The table below lists the calculated minimum direct gap and electron affinity of 8 films that contain chlorine, obtained with HSE06 in VASP 6.6.1. Structural relaxation was not part of these runs: it had been done before with PBEsol.

| crystal | crystal structure | film | minimum direct gap (eV) | electron affinity (eV) |
|---|---|---|---|---|
| KCl(001) | rock salt | 9.4 Å | 6.190 | 1.010 |
| KNaCl2(001) | – | 12 Å, Na at the surface | 5.973 | 1.790 |
| CsCl(110) | rock salt | 14.6 Å | 5.435 | 1.019 |
| Sr2ICl3(010) | – | 13 Å, I at the surface | 4.937 | 2.431 |
| LiCuBrCl(11-20) | P3m1 | 5.8 Å | 4.305 | 2.358 |
| Li3ICl2(100) | I4/mmm | 7.8 Å | 4.210 | 1.653 |
| LiInCl2(001) | – | 9 Å, Li at the surface | 3.367 | 3.143 |
| Cu5Cl3F2(110) | – | 9 Å, F at the surface | 2.764 | 3.864 |

At the top of the range stands KCl(001), with a minimum direct gap of 6.190 eV. At the bottom stands Cu5Cl3F2(110), with 2.764 eV. As a rule, though not without exceptions, a larger electron affinity goes with a smaller minimum direct gap in this table. Against the tendency, Sr2ICl3(010) combines a larger electron affinity than Li3ICl2(100) (2.431 eV against 1.653 eV) with a minimum direct gap that is larger (4.937 eV against 4.210 eV). The 3 crystals that contain lithium have a mean minimum direct gap of 3.961 eV. The others average 5.060 eV.